# Crystals of space group R-3m: Fermi velocity, density and mean nearest-neighbour distance

Listed here are 15 crystals of space group R-3m together with their Fermi velocity, density and mean nearest-neighbour distance. The values come from PBEsol calculations run in VASP 6.6.1.

```
crystal  mean Fermi velocity (×10⁵ m/s)  density (g/cm³)  mean nearest-neighbour distance (Å)
SmLuTe2                           1.083             8.37                                3.031
FeAgO2                            1.226             7.51                                1.968
MgPdO2                            1.585             6.54                                2.135
Lu2Y                              2.738             8.48                                3.382
Gd2C                              2.837             7.97                                2.469
Co2NiRh                           2.882            10.14                                2.474
TiAl                              2.949             3.81                                2.844
TiPbN2                            3.197             9.21                                2.240
Ni2SeS                            4.949             6.98                                2.339
La2CF                             5.622             6.79                                2.632
Sc2GeTe                           5.876             5.36                                2.768
AgMo                              5.932            10.70                                2.737
LaPt2Si                           6.199            11.68                                2.655
AlCu2Pt                           6.347            10.93                                2.569
Nb2CO                             7.224             7.92                                2.189
```

The largest mean nearest-neighbour distance in the table belongs to Lu2Y, at 3.382 Å, and the smallest to FeAgO2, at 1.968 Å. There is no clear connection between the mean nearest-neighbour distance and the density of these crystals. A similar mean nearest-neighbour distance does not mean a similar density. For Sc2GeTe and AgMo, the mean nearest-neighbour distance is 2.768 Å and 2.737 Å, while the density is 5.36 g/cm³ and 10.70 g/cm³.